### Crystals that contain oxygen: band gaps

Using Quantum ESPRESSO with rev-vdW-DF2, the band gaps were calculated for 16 crystals that contain oxygen, and the results are collected below. The mean atomic mass requires no calculation beyond the formula and is given for reference.

| crystal | structure | mean atomic mass (u) | band gap (eV) |
|---|---|---|---|
| CO | P2_13 | 14.00 | 5.81 |
| Si3SnO6 | R3 | 29.90 | 1.63 |
| MoSeO6 | Pmn2_1 | 33.86 | 0.00 |
| Ca2CuCl2O2 | I4/mmm | 35.23 | 0.00 |
| Ni3PtO8 | P-3m1 | 41.60 | 0.56 |
| Zn3CO | R32 | 44.83 | 1.41 |
| HfZnGa2O6 | P-6m2 | 47.93 | 0.00 |
| CuSnO2 | P4mm | 53.56 | 0.00 |
| WMoO4 | P-3m1 | 57.30 | 0.40 |
| ZnCdSnO3 | P4mm | 57.42 | 0.00 |
| CdSn5O6 | P4mm | 66.83 | 0.25 |
| Zn2Ge3Pb3O8 | P4mm | 68.64 | 0.23 |
| Pb3SeO6 | Cmcm | 79.66 | 1.76 |
| MgPb2O3 | P4mm | 81.12 | 1.89 |
| MgPb3O4 | I4mm | 88.74 | 2.15 |
| Sn6O | P-31c | 104.04 | 0.00 |

Within this set, the mean atomic mass shows no consistent dependence on the band gap.